**Computed maximum atomic spin moment and change in volume per atom for point defects in crystals that contain tin**

Runs in VASP with rev-vdW-DF2 gave the maximum atomic spin moment and change in volume per atom of the 9 point defects in crystals that contain tin listed in the table.

```json
[
  {"crystal": "PtSn2SeS5", "crystal structure": "P3m1", "defect": "Fe-doped, cell of 36 atoms", "max. spin moment of an atom (μB)": 1.68, "change in volume (%)": -1.3},
  {"crystal": "GeSnS4", "crystal structure": "P-3m1", "defect": "P-doped, cell of 24 atoms", "max. spin moment of an atom (μB)": 0.23, "change in volume (%)": -1.2},
  {"crystal": "SnSeS", "crystal structure": "P3m1", "defect": "11.1% As", "max. spin moment of an atom (μB)": 0.17, "change in volume (%)": -1.3},
  {"crystal": "HfSnS4", "crystal structure": "P-3m1", "defect": "Fe-doped, cell of 24 atoms", "max. spin moment of an atom (μB)": 1.83, "change in volume (%)": -3.2},
  {"crystal": "SnSe", "crystal structure": "Pnma", "defect": "12.5% Al", "max. spin moment of an atom (μB)": 0.14, "change in volume (%)": -2.2},
  {"crystal": "SiSn2S4", "crystal structure": "P2_1/c", "defect": "Au-doped, cell of 28 atoms", "max. spin moment of an atom (μB)": 0.25, "change in volume (%)": 0.0},
  {"crystal": "BaSnF4", "crystal structure": "P4/nmm", "defect": "In-doped, cell of 24 atoms", "max. spin moment of an atom (μB)": 0.38, "change in volume (%)": -0.5},
  {"crystal": "Sn2SeS3", "crystal structure": "P3m1", "defect": "As-doped, cell of 36 atoms", "max. spin moment of an atom (μB)": 0.21, "change in volume (%)": -0.4},
  {"crystal": "SnCl2", "crystal structure": "Pnma", "defect": "25% Al", "max. spin moment of an atom (μB)": 0.24, "change in volume (%)": -0.5}
]
```

At the top of the range for maximum atomic spin moment stood Fe-doped HfSnS4 with 1.83 μB, and at the bottom stood SnSe with 12.5% Al with 0.14 μB. Across these crystals, the change in volume per atom showed no clear dependence on the maximum atomic spin moment.